## Band gaps for crystals that contain phosphorus: calculated values

The following table holds calculated values of the band gaps for 14 crystals that contain phosphorus. The calculations were done with HSE03 in the unnamed plane-wave code. The crystal structures had been relaxed with r2SCAN before these calculations were made. The column with the mean atomic mass is given by the formula alone and is not a calculated result.

| crystal | structure | mean atomic mass (u) | band gap (eV) |
|---|---|---|---|
| Al2B3P2N3 | Cm | 19 | 1.4 |
| NaMgP | P6_3mc | 26 | 1.4 |
| B5As2P2N | R3m | 28 | 0.6 |
| Na4Mg4SbP3 | Cm | 34 | 0.7 |
| AlGaPN | P3m1 | 35 | 0.0 |
| Al5As2P2N | R3m | 36 | 0.5 |
| Na2Mg2SbP | Cm | 41 | 0.8 |
| Na4Mg4Sb3P | Cm | 49 | 0.9 |
| ZrTiCo2P2 | P-4m2 | 53 | 1.6 |
| AlGa2In3P6 | Cm | 58 | 1.8 |
| LaMnPO | P4/nmm | 60 | 1.7 |
| SrPdP | P6_3/mmc | 75 | 0.0 |
| In5Sb2AsP2 | R3m | 95 | 0.0 |
| In5Sb2AsP2 | Cm | 95 | 0.3 |

In this table, the mean atomic mass does not follow the band gap in any clear way. The 4 crystals that contain arsenic have a mean band gap of 0.3 eV, and the others one of 1.0 eV.